# Results for films that contain sodium: minimum direct gap, ionisation energy and electron affinity

All values below come from PBE0@PBE calculations in GPAW and give the minimum direct gap, ionisation energy and electron affinity of 13 films that contain sodium. The geometries are those relaxed beforehand with PBE.

| crystal | crystal structure | film | minimum direct gap (eV) | ionisation energy (eV) | electron affinity (eV) |
|---|---|---|---|---|---|
| NaSbO3(10-11) | R-3 | 4.5 Å | 4.803 | 8.139 | 3.358 |
| NaGaSe2(101) | I4/mcm | 9.9 Å | 3.601 | 6.384 | 2.884 |
| NaBiSeS(100) | Pmn2_1 | 6.3 Å | 2.682 | 5.369 | 2.823 |
| Na2LiGaAs2(110) | Cmce | 4.6 Å | 2.397 | 4.566 | 2.461 |
| Na2HgO2(110) | I4/mmm | 4.9 Å | 4.378 | 6.455 | 2.122 |
| NaBiF4(11-20) | R-3m | 6.2 Å | 6.048 | 8.014 | 2.031 |
| CsNa2BO3(100) | – | 9 Å, O at the surface | 4.164 | 5.741 | 1.671 |
| Na2Te(010) | Pnma | 4.8 Å | 3.118 | 4.705 | 1.587 |
| NaHClF(11-20) | R3m | 4.1 Å | 7.440 | 8.953 | 1.541 |
| NaCl(110) | rock salt | 6.0 Å | 6.058 | 7.524 | 1.466 |
| Cs3Na6B3S2O7(100) | – | 9 Å, S at the surface | 3.856 | 4.769 | 1.152 |
| NaH(110) | rock salt | 3.4 Å | 4.881 | 5.391 | 0.880 |
| NaYF4(11-20) | R-3m | 7.9 Å | 9.047 | 9.918 | 0.871 |

At the top in minimum direct gap stands NaYF4(11-20) with 9.047 eV, at the bottom Na2LiGaAs2(110) with 2.397 eV. As a rule, where the ionisation energy is higher, the minimum direct gap is larger too. Compare NaSbO3(10-11) with NaCl(110): the ionisation energy of NaSbO3(10-11) is higher at 8.139 eV (against 7.524 eV), but its minimum direct gap of 4.803 eV is smaller than the 6.058 eV of NaCl(110). The 3 crystals that contain fluorine have a mean minimum direct gap of 7.512 eV, the rest 3.994 eV.